The table below lists the density, effective electron mass, volume per atom and band gap I have calculated so far for 7 crystals of three elements, using LDA in SIESTA 5.4.2.

```
crystal                    density (g/cm³)  electron mass (mₑ)  volume per atom (Å³)  band gap (eV)
K2BaS2 (P-3m1)                       3.056               0.313                  30.4           2.78
Cd2TeSe (P-4m2)                      5.926               0.045                  30.2           0.47
BaLiAs (P-6m2)                       4.748               0.122                  25.6           0.56
Ba3SO2 (I4/mmm)                      5.383               0.410                  24.5           1.69
ZrCoBi (half-Heusler)               10.492               1.617                  18.9           1.04
SrTiO3 (cubic perovskite)            5.311               0.510                  11.5           1.81
ScBN2 (R3m)                          3.635               1.271                   9.6           2.43
```

Broadly, a crystal with a larger effective electron mass has a smaller volume per atom in these results. The trend fails for K2BaS2 and Cd2TeSe. K2BaS2 leads in effective electron mass, 0.313 mₑ to 0.045 mₑ, and yet its volume per atom of 30.4 Å³ is larger than the 30.2 Å³ of Cd2TeSe.